Films with (11-20) faces: minimum direct gap, electron affinity and ionisation energy

The minimum direct gap, electron affinity and ionisation energy shown here were calculated for 9 films with (11-20) faces with VASP 6.6.1 at the PBE+D4 level. All structures were taken from an earlier relaxation with PBEsol.

| crystal | crystal structure | film | minimum direct gap (eV) | electron affinity (eV) | ionisation energy (eV) |
|---|---|---|---|---|---|
| KCaCO3F(11-20) | – | 8 Å, O at the surface | 3.918 | 1.83 | 5.742 |
| KNaI2(11-20) | R-3m | 7.1 Å | 3.215 | 2.04 | 5.255 |
| ZnS(11-20) | wurtzite | 5.7 Å | 2.861 | 3.33 | 6.190 |
| LiInAsCl(11-20) | R3m | 4.2 Å | 2.194 | 3.18 | 5.359 |
| GaInAsP(11-20) | P3m1 | 4.1 Å | 1.768 | 3.75 | 5.496 |
| GaAlAs2(11-20) | P3m1 | 6.0 Å | 1.286 | 4.52 | 5.361 |
| GaAs(11-20) | wurtzite | 12.0 Å | 1.157 | 3.86 | 4.992 |
| AlBBiAs(11-20) | R3m | 7.9 Å | 0.753 | 4.17 | 4.616 |
| GaIn2SbAs2(11-20) | P3m1 | 6.5 Å | 0.561 | 4.50 | 4.846 |

Most crystals with a larger minimum direct gap have a smaller electron affinity, with some exceptions. The trend does not always hold. GaAlAs2(11-20) has a larger minimum direct gap than AlBBiAs(11-20) (1.286 eV against 0.753 eV), yet its electron affinity is larger: 4.52 eV compared with 4.17 eV.

Splitting the table by whether the crystals contain arsenic gives a mean electron affinity of 4.00 eV for those 6 and 2.40 eV for the others. GaAlAs2(11-20) and KCaCO3F(11-20) mark the two ends of the range in electron affinity, with 4.52 eV and 1.83 eV.